The table below lists minimum direct gaps for 14 crystals that contain silicon, calculated with LAK in VASP 6.6.1. The input structures are PBE-relaxed. Mean atomic mass comes from the formula alone, not from the calculations.

| crystal | structure | mean atomic mass (u) | minimum direct gap (eV) |
|---|---|---|---|
| LaTaSi2O8 | I-4 | 42.00 | 3.71 |
| Cs2SiF6 | Fm-3m | 45.32 | 7.56 |
| SiO2 | P3_121 | 20.03 | 6.45 |
| Si3Pb3N8 | R-3m | 58.42 | 0.29 |
| ZrSi7C8 | P3m1 | 23.99 | 1.39 |
| Mg2HfSiO6 | R3 | 35.12 | 5.70 |
| Ru2SiGe | P2_1 | 75.71 | 0.41 |
| HfSi4C5 | R3m | 35.09 | 1.75 |
| SiGe | Imm2 | 50.36 | 0.99 |
| Ru4SiGe3 | R3 | 81.28 | 0.39 |
| ZrSi4C5 | R3m | 26.36 | 1.11 |
| SiGe3 | P6_3mc | 61.49 | 0.75 |
| Zr2HfSiO8 | Cmmm | 43.08 | 3.10 |
| SiGe | P6_3mc | 50.36 | 0.92 |

- The minimum direct gap of Cs2SiF6 is the largest in the set (7.56 eV), and that of Si3Pb3N8 is the smallest (0.29 eV).
- Crystals with a larger minimum direct gap tend to have a lower mean atomic mass, though not without exceptions.
- Cs2SiF6 and ZrSi7C8 do not fit the tendency. The minimum direct gap of Cs2SiF6 is larger (7.56 eV against 1.39 eV), while its mean atomic mass is higher (45.32 u against 23.99 u).
- LaTaSi2O8 and ZrSi4C5 are another exception: LaTaSi2O8 has the larger minimum direct gap (3.71 eV against 1.11 eV), yet its mean atomic mass is higher (42.00 u against 26.36 u).